# Calculated density of states near the Fermi level and work function of films that contain copper

Below are calculated values of density of states near the Fermi level and work function for 6 films that contain copper. The calculations used r2SCAN in the unnamed code. Before these calculations, each structure had been relaxed with LDA.

```
crystal,crystal structure,film,DOS within 0.2 eV of the Fermi level (states/eV per atom),work function (eV)
NiCu3(11-20),R-3m,6.2 Å,0.552,4.44
Cu3Pt(100),P2/m,4.2 Å,0.637,5.25
Al2CoCu(010),Cmmm,5.6 Å,0.736,4.51
Ti2CoCu(010),P2_1/m,9.0 Å,0.898,3.72
Cu2AgSn(010),P2_1/m,6.5 Å,0.311,4.59
SrLaCuO4(100),I4mm,9.5 Å,0.272,4.03
```

The work function is largest for Cu3Pt(100), with 5.25 eV. It is smallest for Ti2CoCu(010), with 3.72 eV. These data show no clear trend of work function with density of states near the Fermi level.